## Films with (100) faces: calculated electron affinity, band gap and ionisation energy

The table below lists the electron affinity, band gap and ionisation energy of 15 films with (100) faces. All values were calculated with PBE0@PBE in GPAW 26.7.0. The geometry of each crystal was fixed in advance by a relaxation with PBE.

| crystal | crystal structure | film | electron affinity (eV) | band gap (eV) | ionisation energy (eV) |
|---|---|---|---|---|---|
| YClO(100) | P4/nmm | 9.8 Å | 1.034 | 6.5 | 7.50 |
| BaLaGaO4(100) | I4mm | 4.0 Å | 1.139 | 4.7 | 5.85 |
| SiO2(100) | P4_12_12 | 7.6 Å | 1.519 | 8.3 | 9.80 |
| CsNa2BO3(100) | – | 9 Å, O at the surface | 1.671 | 4.1 | 5.74 |
| Si2CN4(100) | Aea2 | 8.3 Å | 2.006 | 5.8 | 7.77 |
| NaBiSeS(100) | Pmn2_1 | 4.2 Å | 2.473 | 2.7 | 5.21 |
| SrZnPF(100) | P4/nmm | 4.0 Å | 2.575 | 2.8 | 5.39 |
| ZrHfO4(100) | P2_1 | 15.3 Å | 2.715 | 6.1 | 8.81 |
| AlGa4P5(100) | – | 9 Å, Ga at the surface | 2.817 | 2.5 | 5.35 |
| Al4GaAs2P3(100) | Imm2 | 4.0 Å | 3.115 | 3.5 | 6.61 |
| NbAlO4(100) | C2/m | 17.5 Å | 3.382 | 5.9 | 9.28 |
| Al2SeS(100) | Pmn2_1 | 11.2 Å | 3.469 | 2.6 | 6.08 |
| LaNbSi2O8(100) | I-4m2 | 7.0 Å | 3.575 | 5.1 | 8.71 |
| Tl2CdSnTe4(100) | I-42m | 8.7 Å | 3.963 | 2.2 | 6.17 |
| GeSnO4(100) | P-42_1m | 9.3 Å | 5.983 | 3.7 | 9.72 |

The table suggests a connection between band gap and ionisation energy. Crystals with a larger band gap usually show a higher ionisation energy as well. The trend does not hold for YClO(100) and GeSnO4(100). Although the band gap of YClO(100) is larger (6.5 eV compared with 3.7 eV), its ionisation energy of 7.50 eV is lower than the 9.72 eV of GeSnO4(100).